# Band gaps for crystals that contain selenium

This table collects 15 crystals that contain selenium together with their band gaps. The values come from calculations with B3LYP, run in PySCF 2.15.1. Keep in mind that the structures were first relaxed with PBE, and only then were the values calculated with another method. The mean atomic mass is worked out from the formula, not from the calculations.

| crystal | structure | mean atomic mass (u) | band gap (eV) |
|---|---|---|---|
| Zn3SeS2 | P3m1 | 56.5 | 2.71 |
| YTlSeO | Pmm2 | 97.1 | 1.51 |
| Hg3SeS2 | P3m1 | 124.1 | 0.00 |
| Cd3SeS2 | P3m1 | 80.1 | 1.81 |
| CdSe | wurtzite | 95.7 | 1.64 |
| Hg2TeSe | P-4m2 | 151.9 | 0.00 |
| Cd4SeS3 | P3m1 | 78.1 | 1.88 |
| Pb2TeSe | R-3m | 155.2 | 1.60 |
| Ge3Se2S | P-3m1 | 68.0 | 0.81 |
| CdSe | zinc blende | 95.7 | 1.56 |
| Cd3HgSe4 | Pm | 106.7 | 1.18 |
| Cd2SeS | P6_3mc | 84.0 | 1.78 |
| ZnSe | zinc blende | 72.2 | 2.39 |
| Hg2SeS | P6_3mc | 128.1 | 0.00 |
| Pb3SeS2 | P-3m1 | 127.4 | 1.53 |

Look at the series Zn3SeS2 2.71 eV, Cd3SeS2 1.81 eV, Hg3SeS2 0.00 eV. Only one element is swapped, each time for the next one down its group, and the band gap goes down every time. The mean atomic mass and the band gap tend to move in opposite directions: where the mean atomic mass is higher, the band gap is mostly smaller. Here is one case that does not fit: the mean atomic mass is 95.7 u for CdSe (wurtzite) and 68.0 u for Ge3Se2S, while the band gap is 1.64 eV for CdSe (wurtzite) and 0.81 eV for Ge3Se2S, so CdSe (wurtzite) has the larger band gap of the two. The 4 crystals that contain mercury have a mean band gap of 0.29 eV. For the others, the mean is 1.75 eV.